Computed values for crystals of space group P6_3/mmc: density and volume per atom

The following table contains the density and volume per atom of 10 crystals of space group P6_3/mmc. None of the values are measured. They were obtained from calculations with r2SCAN in VASP. Unlike the other columns, the mean atomic mass is not calculated but is fixed by the chemical formula.

```json
[
  {"crystal": "Ti2SiC", "density (g/cm³)": 4.4, "volume per atom (Å³)": 12.9, "mean atomic mass (u)": 33.96},
  {"crystal": "Nb3Al3C5", "density (g/cm³)": 5.7, "volume per atom (Å³)": 11.2, "mean atomic mass (u)": 38.16},
  {"crystal": "LiSe", "density (g/cm³)": 3.7, "volume per atom (Å³)": 19.3, "mean atomic mass (u)": 42.96},
  {"crystal": "RbFeCl3", "density (g/cm³)": 3.2, "volume per atom (Å³)": 25.7, "mean atomic mass (u)": 49.53},
  {"crystal": "ZnWN2", "density (g/cm³)": 11.6, "volume per atom (Å³)": 9.9, "mean atomic mass (u)": 69.31},
  {"crystal": "Ti3Pb", "density (g/cm³)": 7.9, "volume per atom (Å³)": 18.4, "mean atomic mass (u)": 87.70},
  {"crystal": "BaSn3", "density (g/cm³)": 6.3, "volume per atom (Å³)": 32.5, "mean atomic mass (u)": 123.37},
  {"crystal": "TlSe", "density (g/cm³)": 7.0, "volume per atom (Å³)": 33.4, "mean atomic mass (u)": 141.68},
  {"crystal": "TiOs2", "density (g/cm³)": 15.2, "volume per atom (Å³)": 15.6, "mean atomic mass (u)": 142.78},
  {"crystal": "HgTe", "density (g/cm³)": 7.5, "volume per atom (Å³)": 36.5, "mean atomic mass (u)": 164.09}
]
```

Of all the entries, RbFeCl3 shows the lowest density and TiOs2 the highest, with values of 3.2 g/cm³ and 15.2 g/cm³ respectively. As a rule, though not without exceptions, the crystals whose density is higher are also those whose mean atomic mass is higher. Not every pair follows this rule. With 11.6 g/cm³ against 7.0 g/cm³, ZnWN2 has a higher density than TlSe, but its mean atomic mass is lower: 69.31 u compared with 141.68 u. Density depends on both atomic mass and volume per atom. For TlSe, the volume per atom of 33.4 Å³, compared with 9.9 Å³ for ZnWN2, more than offsets its heavier atoms, so TlSe is the less dense crystal. Likewise, Ti2SiC has a higher density than RbFeCl3 (4.4 g/cm³ and 3.2 g/cm³, respectively), and yet its mean atomic mass is lower, with 33.96 u compared with 49.53 u. RbFeCl3 has heavier atoms than Ti2SiC, yet it is less dense. The reason is the volume per atom, which is 25.7 Å³ for RbFeCl3 against 12.9 Å³ for Ti2SiC.